This table gives calculated volume per atom and density for 16 crystals that contain vanadium. The calculations used r2SCAN and were run in VASP. No calculation was needed for the mean atomic mass. It is fixed by each formula.

| crystal | structure | mean atomic mass (u) | volume per atom (Å³) | density (g/cm³) |
|---|---|---|---|---|
| Na2VO3 | Cmc2_1 | 24.15 | 13.69 | 2.9 |
| VCrB2 | Cm | 31.14 | 8.59 | 6.0 |
| VS | Pnma | 41.50 | 13.52 | 5.1 |
| V2SiS2N2 | P-6m2 | 31.73 | 11.54 | 4.6 |
| Nb3VN4 | R-3m | 48.21 | 10.23 | 7.8 |
| VMnO4 | Cmmm | 28.31 | 9.55 | 4.9 |
| VPbS2 | P6_3/mmc | 80.57 | 20.19 | 6.6 |
| VPb2Se2ClO8 | P2_1 | 56.19 | 15.80 | 5.9 |
| Nb2VB6 | R-3m | 33.51 | 8.81 | 6.3 |
| TiV3O8 | C222 | 27.39 | 10.96 | 4.1 |
| V3Pb | Pm-3n | 90.01 | 15.59 | 9.6 |
| V4Fe4Bi3Sb | P-43m | 97.99 | 16.76 | 9.7 |
| VZnF5 | C2/c | 30.19 | 12.49 | 4.0 |
| VTlF8 | Amm2 | 40.73 | 13.33 | 5.1 |
| V6InSn | Pm-3 | 67.40 | 15.10 | 7.4 |
| Zr2NbVO8 | I-4 | 37.86 | 10.87 | 5.8 |

V4Fe4Bi3Sb has the highest density in the table, at 9.7 g/cm³. Na2VO3 has the lowest density, at 2.9 g/cm³. Ordering the crystals by rising mean atomic mass puts them roughly in order of rising density too. The tendency does not hold for VS and VCrB2. With 41.50 u, VS has a higher mean atomic mass than VCrB2 (31.14 u), while its density, 5.1 g/cm³, is lower than that of VCrB2 (6.0 g/cm³). Why is VS less dense than VCrB2 when its atoms are heavier? Each atom in VS occupies 13.52 Å³, against 8.59 Å³ in VCrB2, and that outweighs the extra mass. The 5 crystals that contain oxygen have a mean density of 4.7 g/cm³, the rest one of 6.6 g/cm³.